### Calculated electron affinity, surface energy and minimum direct gap for films with (001) faces

Using VASP 6.6.1 with HSE06, the electron affinity, surface energy and minimum direct gap were calculated for 16 films with (001) faces. The table below shows what came out.

<table>
<tr><th>crystal</th><th>crystal structure</th><th>film</th><th>electron affinity (eV)</th><th>surface energy (J/m²)</th><th>minimum direct gap (eV)</th></tr>
<tr><td>TlCl(001)</td><td>rock salt</td><td>9.5 Å</td><td>2.377</td><td>0.077</td><td>3.7</td></tr>
<tr><td>AgPbAsS3(001)</td><td>P2_1/c</td><td>3.6 Å</td><td>3.293</td><td>0.151</td><td>2.6</td></tr>
<tr><td>BaMoO4(001)</td><td>I4_1/a</td><td>12.6 Å</td><td>2.380</td><td>0.351</td><td>5.6</td></tr>
<tr><td>AlSiP3(001)</td><td>Pnma</td><td>6.1 Å</td><td>3.716</td><td>0.426</td><td>2.1</td></tr>
<tr><td>Sr2NF(001)</td><td>Fd-3m</td><td>13.2 Å</td><td>1.265</td><td>0.493</td><td>1.7</td></tr>
<tr><td>ScVO4(001)</td><td>I4_1/a</td><td>13.2 Å</td><td>4.837</td><td>0.520</td><td>4.1</td></tr>
<tr><td>ZnMoO4(001)</td><td>P2/c</td><td>9.7 Å</td><td>4.266</td><td>0.592</td><td>4.8</td></tr>
<tr><td>Li2O(001)</td><td>Pnma</td><td>8.7 Å</td><td>0.878</td><td>0.614</td><td>3.8</td></tr>
<tr><td>RhSbS(001)</td><td>P2_13</td><td>12.0 Å</td><td>4.445</td><td>1.081</td><td>0.9</td></tr>
<tr><td>ZnGeO3(001)</td><td>Pnma</td><td>5.0 Å</td><td>4.337</td><td>1.091</td><td>3.4</td></tr>
<tr><td>Ca2PN3(001)</td><td>Cmce</td><td>5.6 Å</td><td>1.501</td><td>1.200</td><td>3.2</td></tr>
<tr><td>SrSnO3(001)</td><td>Pnma</td><td>11.4 Å</td><td>4.051</td><td>1.284</td><td>2.9</td></tr>
<tr><td>GaBiO3(001)</td><td>Pcca</td><td>19.8 Å</td><td>2.351</td><td>1.364</td><td>3.1</td></tr>
<tr><td>Ta2O5(001)</td><td>C2/c</td><td>8.0 Å</td><td>4.974</td><td>1.578</td><td>4.6</td></tr>
<tr><td>GeN2(001)</td><td>Pa-3</td><td>11.7 Å</td><td>3.077</td><td>1.839</td><td>3.0</td></tr>
<tr><td>SiN2(001)</td><td>Pa-3</td><td>6.7 Å</td><td>1.948</td><td>2.502</td><td>4.7</td></tr>
</table>

The crystal with the largest minimum direct gap is BaMoO4(001) (5.6 eV), and the one with the smallest minimum direct gap is RhSbS(001) (0.9 eV). It is natural to ask whether the surface energy and the minimum direct gap are linked. For the crystals in this table, there is no clear sign that they are. Looking only at the surface energy, we could hardly tell RhSbS(001) (1.081 J/m²) from ZnGeO3(001) (1.091 J/m²). Their minimum direct gap, however, is clearly different, with 0.9 eV for RhSbS(001) and 3.4 eV for ZnGeO3(001).